### Summary of substitution energy and distance to the site's neighbours for point defects in crystals that contain hafnium

The table below lists the substitution energy and distance to the site's neighbours of 13 point defects in crystals that contain hafnium, as calculated with PBEsol in Quantum ESPRESSO.

```json
[
  {"crystal": "HfZn2", "crystal structure": "cubic Laves", "defect": "Sc-doped, cell of 24 atoms", "substitution energy (eV)": -0.2, "mean distance to neighbours (Å)": 3.038},
  {"crystal": "HfB2", "crystal structure": "P6/mmm", "defect": "W-doped, cell of 24 atoms", "substitution energy (eV)": 2.7, "mean distance to neighbours (Å)": 2.467},
  {"crystal": "HfZn2O4", "crystal structure": "spinel", "defect": "P-doped, cell of 28 atoms", "substitution energy (eV)": 5.4, "mean distance to neighbours (Å)": 2.462},
  {"crystal": "Zr3Hf2NbN6", "crystal structure": "P2/m", "defect": "S-doped, cell of 24 atoms", "substitution energy (eV)": 2.5, "mean distance to neighbours (Å)": 2.458},
  {"crystal": "Hf2TiN3", "crystal structure": "Immm", "defect": "Cl-doped, cell of 30 atoms", "substitution energy (eV)": 4.8, "mean distance to neighbours (Å)": 2.446},
  {"crystal": "Zr2HfCN2", "crystal structure": "P-3m1", "defect": "P-doped, cell of 24 atoms", "substitution energy (eV)": 1.2, "mean distance to neighbours (Å)": 2.437},
  {"crystal": "Hf3TiC4", "crystal structure": "Pm-3m", "defect": "Si-doped, cell of 32 atoms", "substitution energy (eV)": 2.6, "mean distance to neighbours (Å)": 2.436},
  {"crystal": "Hf2S", "crystal structure": "P6_3/mmc", "defect": "C-doped, cell of 24 atoms", "substitution energy (eV)": 2.7, "mean distance to neighbours (Å)": 2.413},
  {"crystal": "HfNbO4", "crystal structure": "P-4m2", "defect": "Bi-doped, cell of 24 atoms", "substitution energy (eV)": 1.5, "mean distance to neighbours (Å)": 2.411},
  {"crystal": "HfTaC2", "crystal structure": "R-3m", "defect": "Zr-doped, cell of 28 atoms", "substitution energy (eV)": 0.1, "mean distance to neighbours (Å)": 2.305},
  {"crystal": "ZrHfTiN3", "crystal structure": "Imm2", "defect": "C-doped, cell of 30 atoms", "substitution energy (eV)": 1.8, "mean distance to neighbours (Å)": 2.204},
  {"crystal": "HfTiN2", "crystal structure": "P4/mmm", "defect": "C-doped, +2% biaxial strain in the (001) plane, cell of 32 atoms", "substitution energy (eV)": 1.7, "mean distance to neighbours (Å)": 2.196},
  {"crystal": "ZrHf3O8", "crystal structure": "Pmm2", "defect": "Sc-doped, cell of 24 atoms", "substitution energy (eV)": 3.0, "mean distance to neighbours (Å)": 2.090}
]
```

The largest distance to the site's neighbours in the table belongs to Sc-doped HfZn2 (3.038 Å). The smallest belongs to Sc-doped ZrHf3O8 (2.090 Å). No clear relation between distance to the site's neighbours and substitution energy is apparent in this table. The defects are neutral, and their energies refer to atoms exchanged with the pure elements.